The table below lists the change in volume per atom and distance to the site's neighbours of 14 point defects in crystals that contain manganese, all calculated with LDA in VASP.

| crystal | crystal structure | defect | change in volume (%) | mean distance to neighbours (Å) |
|---|---|---|---|---|
| MnCr2S4 | I4_1/amd | Zn-doped, cell of 28 atoms | 2.753 | 2.29 |
| TiMnIn2O6 | P-6m2 | Pb-doped, cell of 30 atoms | 2.200 | 2.49 |
| Mn2CrGaN | Pmm2 | 25% Ti | 1.831 | 1.99 |
| TaMnAlRu | F-43m | 25% Cu | 0.540 | 2.63 |
| MnGaPt | P6_3/mmc | 8.33% Ti | 0.345 | 2.77 |
| MnCo2 | CdI2 type | Cr-doped, cell of 27 atoms | 0.309 | 2.40 |
| Sr2TiMnO6 | Fm-3m | N-doped, cell of 40 atoms | 0.252 | 1.87 |
| Mn2AlAg | P4/mmm | 12.5% Cu | 0.170 | 2.66 |
| Sr2MnO4 | I4/mmm | Fe-doped, cell of 28 atoms | -0.148 | 1.88 |
| MnCo2Si | Heusler | 6.25% Fe | -0.177 | 2.38 |
| KLiMnO2 | C2/m | Fe-doped, cell of 30 atoms | -1.005 | 1.99 |
| MnBi | NiAs type | 12.5% Sb | -1.860 | 2.66 |
| MnNiP | P-62m | C-doped, cell of 27 atoms | -2.521 | 2.15 |
| BaMnGe | P4/nmm | 25% Ca | -8.019 | 2.99 |

If we compare the distance to the site's neighbours with the change in volume per atom, no clear pattern emerges from these crystals. Of all the crystals in the table, Zn-doped MnCr2S4 has the largest change in volume per atom, 2.753 %, and BaMnGe with 25% Ca the smallest, -8.019 %.